Below are Young's modulus and formation energy of 7 crystals of space group Pmn2_1 that contain silicon, calculated with MACE-MPA-0 using MACE 0.3.16.

| crystal | Young's modulus (GPa) | formation energy (eV/atom) |
|---|---|---|
| Ti2NiIrSi2 | 212 | −0.92 |
| Ti2CoNiSi2 | 216 | −0.85 |
| ZrTiSi2 | 233 | −0.84 |
| CoPdSi2 | 186 | −0.50 |
| CoCuSi2 | 151 | −0.23 |
| CoAuSi2 | 123 | −0.14 |
| CoAgSi2 | 77 | 0.02 |

CoAgSi2 has the highest formation energy (0.02 eV/atom), Ti2NiIrSi2 the lowest (−0.92 eV/atom). A higher formation energy usually goes with a lower Young's modulus. One exception is ZrTiSi2. Its formation energy is higher than that of Ti2NiIrSi2 (−0.84 eV/atom vs −0.92 eV/atom), but its Young's modulus is higher (233 GPa vs 212 GPa). Going down the group (CoCuSi2 −0.23 eV/atom, CoAgSi2 0.02 eV/atom, CoAuSi2 −0.14 eV/atom), the formation energy does not change in one direction.